Below are 8 films with (111) faces. For each, the ionisation energy, band gap and electron affinity were calculated. The calculations used HSE06@PBE in GPAW. The structures used here come from an earlier relaxation with PBE.

| crystal | crystal structure | film | ionisation energy (eV) | band gap (eV) | electron affinity (eV) |
|---|---|---|---|---|---|
| Ca2HF3(111) | – | 13 Å, H at the surface | 6.81 | 5.67 | 1.1 |
| CaF2(111) | fluorite | 12.7 Å | 9.86 | 8.67 | 1.2 |
| SrF2(111) | fluorite | 6.8 Å | 9.46 | 8.25 | 1.2 |
| Mg2Ge(111) | antifluorite | 7.4 Å | 3.64 | 1.15 | 2.5 |
| Rb2TeCl6(111) | Fm-3m | 6.1 Å | 6.74 | 3.58 | 3.2 |
| Si(111) | diamond | 9.5 Å, H-capped | 5.17 | 1.75 | 3.4 |
| Tl2SnCl6(111) | Fm-3m | 5.9 Å | 8.22 | 3.91 | 4.3 |
| Cs2PbCl6(111) | Fm-3m | 12.5 Å | 8.00 | 2.69 | 5.3 |

In band gap, CaF2(111) leads the table with 8.67 eV. Mg2Ge(111) comes last with 1.15 eV. In most pairs of crystals, the one with the higher ionisation energy also has the larger band gap.

Tl2SnCl6(111) and Ca2HF3(111) break the tendency. With 8.22 eV, the ionisation energy of Tl2SnCl6(111) is higher than the 6.81 eV of Ca2HF3(111). Its band gap, 3.91 eV, is smaller than the 5.67 eV of Ca2HF3(111). Split the table in two. The 3 crystals that contain fluorine average 7.53 eV in band gap. The others average 2.62 eV.